Crystals that contain nitrogen: band gaps

This table gives the band gaps of 9 crystals that contain nitrogen. The values come from HSEsol calculations run in VASP. Before these calculations, all structures were relaxed with PBEsol. The column with the mean atomic mass comes from the formula alone.

```
crystal,mean atomic mass (u),band gap (eV)
ScAl4BN6 (P3m1),21,3.545
Si3N4 (P6_3/m),20,5.679
BAsPN (P3m1),33,0.000
Sc2GaN3 (P-3m1),34,1.815
VZn4N4 (P-43m),41,0.000
Li5NCl2 (R-3m),15,3.005
NiCN2 (Cmcm),25,2.992
MgZnNF (P-6m2),31,0.998
ZnSiN2 (P3m1),30,2.011
```

The 3 crystals that contain zinc have a mean band gap of 1.003 eV. The other crystals have a mean of 2.839 eV. The band gap and the mean atomic mass tend to move in opposite directions. Where the band gap is larger, the mean atomic mass is mostly lower. ScAl4BN6 and Li5NCl2 form an exception. The band gap of ScAl4BN6 is 3.545 eV, against 3.005 eV for Li5NCl2. The mean atomic mass of ScAl4BN6 is 21 u, which is higher than the 15 u of Li5NCl2.